**Log entry: maximum atomic spin moment, volume per atom and formation energy of crystals of space group Ibam**

I calculated the maximum atomic spin moment, volume per atom and formation energy of 8 crystals of space group Ibam with PBE in VASP 6.6.1, and the table below lists the results. The mean atomic mass is not a result of the calculations. It follows from the formula.

```
crystal     max. spin moment of an atom (μB)  mean atomic mass (u)  volume per atom (Å³)  formation energy (eV/atom)
Zr2Cr4Si5                               0.00                    48                  13.8                      -0.547
Na3FeAs2                                2.85                    46                  23.2                      -0.331
Ca2Fe2CuP4                              0.00                    42                  16.2                      -0.734
Ti2Cr4Si5                               0.00                    40                  12.7                      -0.556
Lu2FeB4                                 1.47                    64                  14.1                       0.005
Cr4PtPC2                                1.05                    57                  10.5                       0.164
Hf2Cr4Si5                               0.00                    64                  13.6                      -0.540
TiV4Zn3                                 0.41                    56                  14.3                       0.131
```

I see a tendency for the formation energy to be higher where the maximum atomic spin moment is larger. Na3FeAs2 and Cr4PtPC2 do not fit the trend: maximum atomic spin moment 2.85 μB against 1.05 μB, yet formation energy -0.331 eV/atom against 0.164 eV/atom, so the formation energy of Na3FeAs2 is lower. Taking only the 3 crystals that contain silicon, I get a mean maximum atomic spin moment of 0.00 μB. The others give 1.16 μB.